We calculated density and lattice parameter a for 7 crystals of space group P4_2/m with PBEsol, using VASP 6.6.1, and put the results in the table below. The mean atomic mass follows directly from the chemical formula, so no calculation was needed for it.

| crystal | mean atomic mass (u) | density (g/cm³) | a (Å) |
|---|---|---|---|
| PdS | 69 | 6.822 | 6.403 |
| LaScAlBiO6 | 52 | 7.265 | 5.478 |
| PdSe | 93 | 7.898 | 6.716 |
| PdTe | 117 | 8.219 | 7.146 |
| Cu4Pd | 72 | 9.924 | 5.807 |
| PtS | 114 | 11.221 | 6.397 |
| PtSe | 137 | 11.694 | 6.709 |

Of all the crystals listed, PdTe comes out with the largest lattice parameter a, 7.146 Å, while LaScAlBiO6 has the smallest, 5.478 Å. In most cases, a crystal with a larger lattice parameter a also has a higher mean atomic mass. It doesn't hold for PdS compared with Cu4Pd. Its lattice parameter a is larger (6.403 Å against 5.807 Å), yet its mean atomic mass, at 69 u, is lower than that of Cu4Pd, at 72 u. Here's a clean series where only one element changes down the group: PdS 6.403 Å, PdSe 6.716 Å, PdTe 7.146 Å. Lattice parameter a climbs at each step.